## A comparison of crystals of space group I4/mmm by net spin moments per atom

I used the unnamed code with r2SCAN to calculate the net spin moments per atom for 9 crystals of space group I4/mmm. The table gives the values I obtained. The column with the mean atomic mass only depends on the formula, so it is not a calculated result.

```
crystal	net moment per atom (μB)	mean atomic mass (u)
Gd2BiO2	2.797	111
CoAgSn	0.424	95
VPd3	0.315	93
La2Mn2Se2O3	0.000	66
FeSiGe	0.334	52
Nb4CrN5	0.299	49
Al3Fe4	1.335	43
TiAl2Ni	0.487	40
K4Na2MnCl8	0.333	36
```

Of all the crystals in the table, Gd2BiO2 has the largest net spin moment per atom (2.797 μB) and La2Mn2Se2O3 the smallest (0.000 μB). I also checked whether the net spin moment per atom depends on the mean atomic mass, but the values in the table show no clear link.